The table below lists the minimum direct gaps of 6 crystals that contain oxygen, calculated with G0W0@PBE in ABINIT. All structures used here had first been relaxed with r2SCAN. The mean atomic mass follows from the formula, so it is not a calculated result.

```
crystal                    mean atomic mass (u)  minimum direct gap (eV)
SiGeO4 (Cmmm)                              27.5                     5.34
CaTiO3 (cubic perovskite)                  27.2                     3.84
SrTiO3 (cubic perovskite)                  36.7                     3.65
HfGeO4 (Cmmm)                              52.5                     3.29
BaTiO3 (cubic perovskite)                  46.6                     3.15
SnO2 (rutile)                              50.2                     2.52
```

As a rule, though with some exceptions, the crystals with the larger minimum direct gaps have the lower mean atomic masses. Not every pair follows the pattern. For SiGeO4 and CaTiO3, the minimum direct gaps are 5.34 eV and 3.84 eV, so SiGeO4 has the larger minimum direct gap, yet the mean atomic masses are 27.5 u and 27.2 u, and the mean atomic mass of SiGeO4 is the higher one. SiGeO4 shows the largest minimum direct gap in the table (5.34 eV), while the smallest belongs to SnO2 (2.52 eV). Moving one element down its group gives the series CaTiO3 3.84 eV, SrTiO3 3.65 eV, BaTiO3 3.15 eV, and along it the minimum direct gap drops with each step.